Below, 13 crystals of space group I4mm are listed together with their elastic constant C33, maximum zone-centre phonon frequency without LO shift and volume per atom, which were obtained from PBEsol calculations in VASP.

```
crystal    C33 (GPa)  max. phonon at Γ, no LO shift (cm⁻¹)  volume per atom (Å³)
HfTi2C2N      599.83                                 689.3                  10.6
CoNiPd        285.75                                 267.6                  11.9
YScInN3       276.17                                 575.5                  12.8
AlNiPt        242.08                                 334.6                  12.8
BaLaAlO4      233.80                                 597.3                  13.3
WSiGe         453.75                                 368.8                  14.1
HfTiN2O       269.51                                 811.2                  15.5
ScIrSi3       258.72                                 460.7                  16.1
KNa2CuO2       51.38                                 624.8                  16.8
LaGa3Pt       150.56                                 224.7                  19.6
YNbPd         118.90                                 200.8                  20.0
Cd2SnSe2S     132.70                                 216.2                  22.8
SrMg2InSn      88.49                                 236.8                  27.3
```

The lowest elastic constant C33 was calculated for KNa2CuO2 and the highest for HfTi2C2N, with values of 51.38 GPa and 599.83 GPa respectively. Crystals with a higher elastic constant C33 tend to have a smaller volume per atom. Against the trend, a higher elastic constant C33 is found for Cd2SnSe2S than for KNa2CuO2 (132.70 GPa and 51.38 GPa), whereas the volume per atom of Cd2SnSe2S is larger: 22.8 Å³, compared with 16.8 Å³. Among the crystals, 3 contain nitrogen. Their mean elastic constant C33 is 381.84 GPa, against 201.61 GPa for the remainder.